Table of maximum atomic spin moments for crystals that contain selenium

Calculations with PBEsol in VASP yield the maximum atomic spin moments of 9 crystals that contain selenium, which the table collects. The crystal structures had been relaxed beforehand with PBE+D3(BJ). Unlike the other columns, the mean atomic mass is taken from the formula, not from the calculations.

```
crystal            max. spin moment of an atom (μB)  mean atomic mass (u)
VSe2 (CdI2 type)                               0.37                  69.6
VMoSe2S2 (P-6m2)                               0.61                  61.5
VWSe2S2 (P-6m2)                                0.62                  76.1
Nb3VTe4Se4 (P3m1)                              0.75                  96.3
VWMo2Se8 (P-6m2)                               0.75                  88.2
Hf2VSe3S3 (P3m1)                               1.16                  82.3
Zr2VSe3S3 (P3m1)                               1.16                  62.9
VSn2Se3S3 (P3m1)                               1.22                  69.1
VPtSe3S (P3m1)                                 1.36                  85.8
```

Of the crystals in the table, VPtSe3S has the largest maximum atomic spin moment, 1.36 μB, and VSe2 the smallest maximum atomic spin moment, 0.37 μB. In this table, the maximum atomic spin moment and the mean atomic mass are not related in any clear way.